## Crystals that contain oxygen: calculated minimum direct gaps

The minimum direct gaps shown here for 10 crystals that contain oxygen were obtained by calculation, with PBE as the method and Elk 10.4.9 as the program. Before these calculations, the structures had been relaxed with a different method, PBEsol. The mean atomic mass is not a calculated result. It follows directly from the formula.

```
crystal                    mean atomic mass (u)  minimum direct gap (eV)
ZnGeO3 (R-3)                               37.2                      2.6
SiGeO4 (Cmmm)                              27.5                      3.1
PbTiO3 (P4mm)                              60.6                      2.2
Ba2LaTaO6 (R-3)                            69.1                      3.9
Y2GaInO6 (R3)                              45.8                      3.1
LaTaO4 (I-4m2)                             64.0                      3.1
LaYO3 (P3m1)                               55.2                      4.4
BeO (wurtzite)                             12.5                      7.7
SrTiO3 (P4mm)                              36.7                      2.3
GeSnO3 (cubic perovskite)                  47.9                      2.5
```

We see no systematic link between the minimum direct gap and the mean atomic mass among these crystals. The minimum direct gap spans from 2.2 eV for PbTiO3 up to 7.7 eV for BeO.